The densities of 8 crystals that contain selenium were calculated with PET-OMat-S in UPET 0.3.1 and are listed below. The mean atomic mass follows directly from the formula and was not calculated.

```
crystal     structure  mean atomic mass (u)  density (g/cm³)
Mg4TeSeS2        P2/m                    46             3.67
SiSe2          C222_1                    62             3.44
Ni3Se2            R32                    67             7.30
Mg4Te3Se           Cm                    70             3.57
GaTlSe2          I222                   108             6.50
LuAgSe2    P2_12_12_1                   110             7.58
CsLuTeSe         Pmm2                   129             4.55
Pb5Te4Se       I4/mmm                   163             7.84
```

The density is highest for Pb5Te4Se (7.84 g/cm³) and lowest for SiSe2 (3.44 g/cm³). Crystals with a higher mean atomic mass mostly have a higher density as well. This does not hold for CsLuTeSe and Ni3Se2. The mean atomic mass of CsLuTeSe, 129 u, exceeds the 67 u of Ni3Se2, but the density of CsLuTeSe is lower: 4.55 g/cm³ against 7.30 g/cm³. Volume per atom: 46.917 Å³ for CsLuTeSe, 15.196 Å³ for Ni3Se2. Since density equals mean atomic mass over volume per atom, the larger volume of CsLuTeSe makes it less dense than Ni3Se2 despite its heavier atoms.